**Sheets that contain oxygen: band gap and ionisation energy**

Below are 11 sheets that contain oxygen. The columns give their band gap and ionisation energy. These values come from HSE06 calculations in VASP. Before these calculations, the structures had been relaxed with r2SCAN.

| crystal | band gap (eV) | ionisation energy (eV) |
|---|---|---|
| ZrO2 | 6.13 | 8.893 |
| K2O | 1.28 | 2.389 |
| Cs2O | 1.27 | 2.362 |
| CrClO | 3.40 | 7.663 |
| Tl2O | 1.47 | 5.181 |
| PbO | 3.52 | 5.257 |
| GeO | 3.32 | 6.295 |
| GeSnO4 | 4.64 | 9.639 |
| MgO | 4.28 | 5.987 |
| SnO2 | 4.38 | 9.586 |
| PtO2 | 3.39 | 8.350 |

The ionisation energy mostly grows with the band gap. A few crystals may break this pattern. Compare MgO with PtO2. The band gap is larger for MgO, at 4.28 eV against 3.39 eV. The ionisation energy of MgO, 5.987 eV, is nevertheless lower than that of PtO2, 8.350 eV. The ionisation energy ranges from 2.362 eV to 9.639 eV. The low end is Cs2O. The high end is GeSnO4.